Here we collect the band gaps of 13 crystals of space group C2/m that contain sulfur. The values come from calculations with LDA, run in GPAW 26.7.0. Before these calculations, the structures were relaxed with a different method, r2SCAN+D3(BJ). The mean atomic mass is set by the formula of each crystal. The calculations do not affect it.

```
crystal	band gap (eV)	mean atomic mass (u)
S	0.761	32
ZrSi3S8	0.000	36
NbSnS4	0.000	57
ZrSn3S8	0.358	59
Zr3HfS8	0.754	59
TiSn2Se2S4	0.000	63
HfSn3S8	0.334	66
Zr2Hf3S10	0.737	69
SnSeS	0.786	77
Sn3Se4S2	0.652	82
AgAuS2	0.000	92
W2Se3S	0.882	106
Hf2Te3S	0.000	129
```

The band gap and the mean atomic mass appear unrelated in this table.